In the table I have put together the defect formation energy and maximum shift of a host atom of 8 lithium vacancies. I calculated every value myself in SIESTA 5.4.2 at the PBEsol level.

```
crystal	crystal structure	defect	defect formation energy (eV)	max. shift of a host atom (Å)
Li4AgF5	C2/m	Li vacancy (5-fold site), cell of 29 atoms	5.1	0.24
Li5BrCl4	Immm	Li vacancy (site 3 of 3), cell of 29 atoms	4.6	0.11
LiO	P-62m	Li vacancy (site 1 of 2), cell of 35 atoms	3.4	0.17
Li5PCl2	P2/m	Li vacancy (site 3 of 5), cell of 31 atoms	1.7	1.24
Li3Sb	Cu3Au type	Li vacancy (site 1 of 2), cell of 31 atoms	1.3	0.09
Li5Tl2	R-3m	Li vacancy (site 1 of 3), cell of 27 atoms	0.9	0.15
Li2O	R-3m	Li vacancy, +1.6% biaxial strain in the (111) plane, cell of 23 atoms	0.8	0.21
Li	bcc	Li vacancy, cell of 53 atoms	0.6	0.20
```

The defect formation energy and the maximum shift of a host atom do not seem to be related in any clear way here. I found the highest defect formation energy for the Li vacancy in Li4AgF5, at 5.1 eV, while the lowest belongs to the Li vacancy in Li, at 0.6 eV.